The table lists the mean nearest-neighbour distance and formation energy of 14 crystals of space group R3m, calculated with PET-OMat-S in UPET. The column for mean atomic mass is derived from the formula, not from the calculations.

```json
[
  {"crystal": "Si7C", "mean nearest-neighbour distance (Å)": 2.189, "mean atomic mass (u)": 26.08, "formation energy (eV/atom)": 0.21},
  {"crystal": "GeSiC2", "mean nearest-neighbour distance (Å)": 1.914, "mean atomic mass (u)": 31.18, "formation energy (eV/atom)": 0.07},
  {"crystal": "Al3Ga2P5", "mean nearest-neighbour distance (Å)": 2.383, "mean atomic mass (u)": 37.53, "formation energy (eV/atom)": -0.55},
  {"crystal": "ScAl2In2N5", "mean nearest-neighbour distance (Å)": 1.994, "mean atomic mass (u)": 39.86, "formation energy (eV/atom)": -0.79},
  {"crystal": "Mg2Zn2CdS5", "mean nearest-neighbour distance (Å)": 2.411, "mean atomic mass (u)": 45.21, "formation energy (eV/atom)": -1.01},
  {"crystal": "Si3Ge2", "mean nearest-neighbour distance (Å)": 2.404, "mean atomic mass (u)": 45.90, "formation energy (eV/atom)": 0.02},
  {"crystal": "GaIn3N4", "mean nearest-neighbour distance (Å)": 2.099, "mean atomic mass (u)": 58.78, "formation energy (eV/atom)": -0.05},
  {"crystal": "LaCuNCl", "mean nearest-neighbour distance (Å)": 2.050, "mean atomic mass (u)": 62.98, "formation energy (eV/atom)": -1.21},
  {"crystal": "BaSnS3", "mean nearest-neighbour distance (Å)": 2.871, "mean atomic mass (u)": 70.44, "formation energy (eV/atom)": -0.69},
  {"crystal": "HfTaNb2C4", "mean nearest-neighbour distance (Å)": 2.252, "mean atomic mass (u)": 74.16, "formation energy (eV/atom)": -0.70},
  {"crystal": "In4BSb2P3", "mean nearest-neighbour distance (Å)": 2.517, "mean atomic mass (u)": 80.65, "formation energy (eV/atom)": 0.20},
  {"crystal": "MgCd4Te2Se3", "mean nearest-neighbour distance (Å)": 2.714, "mean atomic mass (u)": 96.61, "formation energy (eV/atom)": -0.65},
  {"crystal": "Mg2Zn2HgTe5", "mean nearest-neighbour distance (Å)": 2.744, "mean atomic mass (u)": 101.80, "formation energy (eV/atom)": -0.55},
  {"crystal": "LaY", "mean nearest-neighbour distance (Å)": 3.604, "mean atomic mass (u)": 113.91, "formation energy (eV/atom)": 0.00}
]
```

The highest formation energy in the table belongs to Si7C, at 0.21 eV/atom, and the lowest formation energy to LaCuNCl, at −1.21 eV/atom. The mean atomic mass does not follow the formation energy in any clear way here. For the 3 crystals that contain silicon, the mean formation energy is 0.10 eV/atom. The remaining crystals average −0.55 eV/atom.

Calculations of this kind do not show whether all of these crystals can be made. Some of them exist only on paper.